The table below lists the electron affinity, band gap, ionisation energy and mean nearest-neighbour distance of 18 films that contain tellurium. All values were calculated with PBE in VASP 6.6.1.

| crystal | crystal structure | film | electron affinity (eV) | band gap (eV) | ionisation energy (eV) | mean nearest-neighbour distance (Å) |
|---|---|---|---|---|---|---|
| TeO3(11-20) | R-3c | 10.1 Å | 8.3 | 0.295 | 8.6 | 1.915 |
| Mg3Te2Se(10-10) | – | 12 Å, Se at the surface | 3.5 | 2.350 | 5.8 | 2.662 |
| Mg3TeSeS(11-20) | P3m1 | 8.6 Å | 3.4 | 2.306 | 5.7 | 2.515 |
| Zn3TeSeS(010) | Cm | 8.2 Å | 3.7 | 1.974 | 5.7 | 2.390 |
| Cd2TeS(11-20) | R3m | 8.9 Å | 4.2 | 1.387 | 5.6 | 2.598 |
| ZnCdTeSe(11-20) | R3m | 8.8 Å | 4.1 | 1.442 | 5.5 | 2.543 |
| MgCd3Te2Se2(11-20) | P3m1 | 11.3 Å | 4.0 | 1.394 | 5.4 | 2.682 |
| AgInTe2(110) | I-42d | 7.0 Å | 4.1 | 1.108 | 5.2 | 2.775 |
| CdHg4Te5(100) | I-4m2 | 4.7 Å | 3.8 | 1.292 | 5.1 | 2.793 |
| Hg5Te3Se2(100) | Imm2 | 6.9 Å | 4.4 | 0.679 | 5.1 | 2.725 |
| MgTe(001) | – | 12 Å, Te at the surface | 4.3 | 0.744 | 5.0 | 2.879 |
| HgTe(110) | zinc blende | 7.1 Å | 4.3 | 0.699 | 5.0 | 2.828 |
| PbTe(110) | rock salt | 13.9 Å | 3.9 | 0.854 | 4.8 | 3.100 |
| RuTe2(001) | Pa-3 | 6.5 Å | 4.4 | 0.348 | 4.8 | 2.586 |
| GeSnTeSe(11-20) | R3m | 6.4 Å | 4.2 | 0.549 | 4.7 | 2.665 |
| ZrGeTe4(110) | Cmc2_1 | 11.5 Å | 4.3 | 0.463 | 4.7 | 2.747 |
| Sc2GeTe3Se(100) | Imm2 | 8.7 Å | 4.2 | 0.493 | 4.7 | 2.708 |
| Ca4TeCI2(010) | C2/m | 10.4 Å | 2.3 | 0.556 | 2.9 | 2.693 |

- In most cases, a crystal with a larger band gap has a smaller electron affinity.
- ZnCdTeSe(11-20) departs from this tendency: its band gap is larger than that of Ca4TeCI2(010) (1.442 eV against 0.556 eV), yet its electron affinity is larger (4.1 eV against 2.3 eV).
- The electron affinity ranges from 2.3 eV for Ca4TeCI2(010) up to 8.3 eV for TeO3(11-20).